### Calculated lattice parameter a and lattice parameter b of crystals of space group Pmn2_1 that contain chlorine

For 6 crystals of space group Pmn2_1 that contain chlorine, lattice parameter a and lattice parameter b were calculated with PBEsol in the unnamed code and are tabulated below.

| crystal | a (Å) | b (Å) |
|---|---|---|
| LiBiPCl | 4.0375 | 10.7232 |
| Ca2Cl3F | 3.8761 | 6.9255 |
| AgBiPCl | 4.0734 | 10.5061 |
| CuBiPCl | 3.9612 | 9.6881 |
| CsRbPb2Cl6 | 4.3952 | 9.0427 |
| In2SbCl | 4.5217 | 9.2454 |

With 4.5217 Å, In2SbCl tops the table in lattice parameter a. At the bottom is Ca2Cl3F, with 3.8761 Å. In this set, the lattice parameter a does not follow the lattice parameter b in any clear way. For the 3 entries that contain phosphorus, the mean lattice parameter a comes to 4.0240 Å, compared with 4.2643 Å for the rest.